Computed minimum optical phonon frequency and density of crystals that contain molybdenum

We calculated the minimum optical phonon frequency and density of 19 crystals that contain molybdenum with SevenNet-0. The calculations were run in SevenNet, and the results are collected in the table below.

| crystal | structure | min. optical phonon at Γ (cm⁻¹) | density (g/cm³) |
|---|---|---|---|
| HfTi2MoO8 | Cmm2 | -231.4 | 5.94 |
| ZrNbMo2N4 | P4/mmm | -225.5 | 8.22 |
| WMoO6 | Pmm2 | -189.4 | 5.37 |
| Cr2Mo4CN5 | P3m1 | -141.5 | 8.06 |
| WMoO6 | P2_1/m | -103.1 | 5.37 |
| Co3Ni5Mo4Sn4 | P-43m | -71.9 | 9.53 |
| CoNiMo2P2 | P-62m | -68.5 | 8.40 |
| TiV2MoO8 | Cmmm | -50.6 | 4.78 |
| La2FeMoSn2 | P-4m2 | -43.1 | 7.24 |
| AgMo3 | Cmmm | -26.9 | 10.15 |
| CuPtMo2 | Pmm2 | 51.1 | 12.81 |
| NiMo2 | P-3m1 | 53.3 | 9.61 |
| WMoSi4 | P2 | 65.1 | 7.98 |
| TaW2Mo | P4mm | 68.2 | 16.12 |
| Sr2MoO4 | I4/mmm | 71.4 | 5.31 |
| Ba2FeMoO6 | Fm-3m | 90.0 | 6.17 |
| Ba2ZnMoO6 | Fm-3m | 103.4 | 6.34 |
| Co3Mo | Cu3Au type | 138.1 | 9.73 |
| MoSi2 | I4/mmm | 185.1 | 6.18 |

Knowing the density of a crystal here tells one little about its minimum optical phonon frequency. The density hardly differs between WMoO6 (P2_1/m) and Sr2MoO4, at 5.37 g/cm³ and 5.31 g/cm³. Their minimum optical phonon frequencies, -103.1 cm⁻¹ and 71.4 cm⁻¹, differ clearly.

When checking the phonon frequencies below, look first for negative entries. Each of them marks an imaginary frequency, which means the structure is not stable in the form listed.